**Calculated band gap, formation energy and density of crystals that contain aluminium**

The table lists the band gap, formation energy and density of 8 crystals that contain aluminium, all calculated with MS2 in GPAW 26.7.0.

| crystal | band gap (eV) | formation energy (eV/atom) | density (g/cm³) |
|---|---|---|---|
| V2AlRe (Heusler) | 0.0 | -0.185 | 9.501 |
| AlSb (wurtzite) | 1.4 | -0.231 | 4.220 |
| AlGa3P4 (P-43m) | 2.0 | -0.500 | 3.616 |
| Zr3Al3Cu2Rh (P-62m) | 0.0 | -0.616 | 6.473 |
| AlNi (CsCl type) | 0.0 | -0.618 | 6.061 |
| Al3GaP4 (P-43m) | 2.0 | -0.682 | 2.771 |
| Al4SeCN2 (I-42m) | 0.7 | -0.788 | 3.579 |
| Al4CN2O (I-42m) | 2.3 | -1.367 | 3.136 |

- Crystals with a higher density mostly had a smaller band gap.
- AlSb and Al4SeCN2 went against this. With a density of 4.220 g/cm³, AlSb exceeded Al4SeCN2, at 3.579 g/cm³, yet the band gap of AlSb was 1.4 eV and thus larger than the 0.7 eV of Al4SeCN2.
- The density of AlGa3P4, 3.616 g/cm³, was close to that of Al4SeCN2, 3.579 g/cm³. Their band gaps differed clearly, however: 2.0 eV against 0.7 eV.